# Table: minimum direct gap and formation energy of crystals of space group Pm

For 10 crystals of space group Pm, the minimum direct gap and formation energy were calculated with PBE using CP2K. The results are tabulated below. The mean atomic mass in the table was not calculated in these runs. It follows from the formula. The calculations left open whether each of these crystals can be made. Some were only ever described on paper.

| crystal | minimum direct gap (eV) | formation energy (eV/atom) | mean atomic mass (u) |
|---|---|---|---|
| ZrSi3O8 | 3.95 | -2.669 | 25.3 |
| HfSi2SnO8 | 2.12 | -2.384 | 40.1 |
| SrZrSnPbO6 | 2.65 | -2.275 | 60.1 |
| MgSnO2 | 0.73 | -1.632 | 43.8 |
| YAl3N4 | 2.96 | -1.322 | 28.2 |
| ZrHfTi2Se8 | 0.34 | -1.121 | 83.1 |
| MgZn2CdSe4 | 1.08 | -0.802 | 72.9 |
| Ga3AlN4 | 2.19 | -0.690 | 36.5 |
| ZrSi2Ge3N8 | 2.20 | -0.522 | 34.1 |
| Ga3InN4 | 0.82 | -0.267 | 47.5 |

A higher mean atomic mass tended to go with a smaller minimum direct gap in this table. One case ran the other way: SrZrSnPbO6, with the higher mean atomic mass (60.1 u against 40.1 u for HfSi2SnO8), had a minimum direct gap of 2.65 eV, larger than the 2.12 eV of HfSi2SnO8. For the 3 crystals that contain silicon, the mean minimum direct gap came to 2.76 eV. For the remaining crystals it came to 1.54 eV. At the top of the range for minimum direct gap stood ZrSi3O8 with 3.95 eV, and at the bottom stood ZrHfTi2Se8 with 0.34 eV.